This table holds calculated band gaps for 9 crystals that contain germanium. The method was LDA, and the program was GPAW. Relaxation of the structures preceded these runs and used PBEsol. The mean atomic mass is not a calculated result. It follows from the formula.

```
crystal             band gap (eV)  mean atomic mass (u)
MoGeO5 (Pmn2_1)             0.000                 35.51
MnAg2GeSe4 (I-42m)          0.000                 82.40
WGe2PbO8 (Cmm2)             0.000                 55.36
GeSnPb2 (R3m)               0.000                151.44
Ru4Si3Ge (R3)               0.168                 70.15
GeSn3O8 (P2)                1.205                 46.40
HfGeSn2O8 (P2/m)            1.438                 51.38
GeO2 (P3_121)               3.310                 34.88
Si3GeO8 (Immm)              3.735                 23.74
```

In most cases, where the band gap is larger, the mean atomic mass is lower. The trend fails for Ru4Si3Ge against MoGeO5. Band gap: 0.168 eV and 0.000 eV. Mean atomic mass: 70.15 u and 35.51 u. The mean atomic mass of Ru4Si3Ge is higher despite the larger band gap. With LDA, calculated band gaps usually come out below the measured ones.